# Volume per atom and density of crystals of space group P-6m2

Below are volume per atom and density of 19 crystals of space group P-6m2, calculated with MACE-MPA-0 using MACE 0.3.16. Unlike the other columns, the mean atomic mass needs no calculation beyond the formula.

| crystal | volume per atom (Å³) | density (g/cm³) | mean atomic mass (u) |
|---|---|---|---|
| SiGeO4 | 19.2 | 2.4 | 27 |
| Mg3ZnS4 | 21.1 | 2.6 | 33 |
| ScTi4AlN2 | 14.2 | 4.3 | 36 |
| Y2CrCoO6 | 12.7 | 5.0 | 38 |
| Cr4AlGaC2 | 11.1 | 6.1 | 41 |
| BaSrMn2O6 | 13.8 | 5.2 | 43 |
| YGa3N4 | 13.0 | 5.6 | 44 |
| Al4AsPSe3 | 22.7 | 3.7 | 50 |
| ZrNbN2 | 11.4 | 7.7 | 53 |
| FeCu2Se3 | 20.5 | 5.7 | 70 |
| Zn4As2Se | 25.0 | 4.7 | 70 |
| Co3Pd | 12.2 | 9.6 | 71 |
| Ni2TeSe | 17.3 | 7.8 | 81 |
| BaLaZn2Ge2 | 25.7 | 5.9 | 92 |
| RhRu5 | 13.9 | 12.1 | 101 |
| CdNi2Au2Ge | 15.7 | 12.3 | 116 |
| LaPbP | 26.7 | 7.8 | 126 |
| GaIn2TlTe6 | 35.5 | 5.9 | 127 |
| HgRu4Pb | 16.5 | 13.7 | 135 |

Density ranges from 2.4 g/cm³ for SiGeO4 up to 13.7 g/cm³ for HgRu4Pb. Crystals with a higher mean atomic mass mostly have a higher density as well. The trend does not hold for Zn4As2Se and Cr4AlGaC2. Although the mean atomic mass of Zn4As2Se is higher (70 u versus 41 u), its density is lower (4.7 g/cm³ versus 6.1 g/cm³). Zn4As2Se has heavier atoms than Cr4AlGaC2, yet it is less dense because they take up more room, with a volume per atom of 25.0 Å³ against 11.1 Å³. Density is mean atomic mass over volume per atom, so the extra volume outweighs the extra mass. Averaged over the 3 crystals that contain oxygen, the density is 4.2 g/cm³. The remaining crystals average 7.2 g/cm³. The mean atomic mass barely separates Zn4As2Se (70 u) from Co3Pd (71 u), whereas the density does: 4.7 g/cm³ against 9.6 g/cm³.